For 10 crystals that contain cadmium we computed the effective electron mass and band gap at the PW91 level in FLEUR. The results are given in the following table. All calculations start from structures relaxed with PBE.

| crystal | electron mass (mₑ) | band gap (eV) |
|---|---|---|
| CdPbSeS (P3m1) | 0.23 | 0.924 |
| CdF2 (rutile) | 0.43 | 2.915 |
| Cd4TeSeS2 (Pm) | 0.07 | 0.314 |
| Cd2TeS (P-4m2) | 0.06 | 0.415 |
| Cd3HgSeS3 (Pm) | 0.06 | 0.420 |
| Cs2CdHgCl6 (Fm-3m) | 0.18 | 0.449 |
| CdPbF4 (P4/mmm) | 0.50 | 2.946 |
| Cd4TeS3 (Pmm2) | 0.08 | 0.350 |
| CaCdSeS (Pmm2) | 0.23 | 1.678 |
| BeCd2SeS2 (P3m1) | 0.16 | 1.456 |

The 7 crystals that contain sulfur have a mean effective electron mass of 0.13 mₑ, compared with 0.37 mₑ for the others. On the whole, the effective electron mass goes up with the band gap: where the band gap is larger, the effective electron mass is mostly larger too. The trend does not hold for Cd3HgSeS3 and Cd4TeS3. The band gap is 0.420 eV for Cd3HgSeS3 and 0.350 eV for Cd4TeS3, while the effective electron mass is 0.06 mₑ for Cd3HgSeS3, which is smaller than the 0.08 mₑ of Cd4TeS3.